### Table of formation energy and volume per atom: crystals of four elements

Listed below are 20 crystals of four elements together with their formation energy and volume per atom. The values come from rev-vdW-DF2 calculations performed in VASP 6.6.1.

```
crystal       structure  formation energy (eV/atom)  volume per atom (Å³)
ZrSi4Ge2C3         P3m1                      0.0375                14.344
AlGaBAs3             Cm                     -0.0354                20.593
PtSi2SnC2          P3m1                     -0.0559                13.708
GaSb3Te2Se4          Cm                     -0.2327                27.823
Si2Ge2Se7S           Cm                     -0.2499                22.037
PtMoTe2Se2        P-6m2                     -0.2894                22.930
FeNiP2S6             C2                     -0.3342                18.450
VMoTe3Se          P-3m1                     -0.3590                23.936
GaGe2SbS5          P3m1                     -0.4200                20.736
Ti2Mo2Te7Se        P3m1                     -0.4790                25.458
TaWTe2S2             Cm                     -0.5878                21.891
HfWSnSe6           P3m1                     -0.5880                23.783
TaW2MoSe8          Pmm2                     -0.6416                20.853
TiPtTe2Se2           Cm                     -0.6554                23.775
HfSn2Se3S3         P3m1                     -0.7572                24.123
Al2CuSnS5          P3m1                     -0.7779                18.416
InTlH2O2           Amm2                     -0.7797                15.613
Zn3Cu2Cl2O4      I4/mmm                     -0.8001                12.213
VW3Se3S5           P3m1                     -0.8341                18.749
Zr2TiTa2Se10       P3m1                     -1.0679                22.921
```

The highest formation energy in the table belongs to ZrSi4Ge2C3 (0.0375 eV/atom), and the lowest to Zr2TiTa2Se10 (-1.0679 eV/atom). Comparing the volume per atom with the formation energy across the table reveals no consistent pattern. Averaged over the 3 crystals that contain silicon, the formation energy is -0.0894 eV/atom. The remaining crystals average -0.5670 eV/atom.

Calculations of this type leave open whether all of these crystals can be made, and a number of them exist only on paper.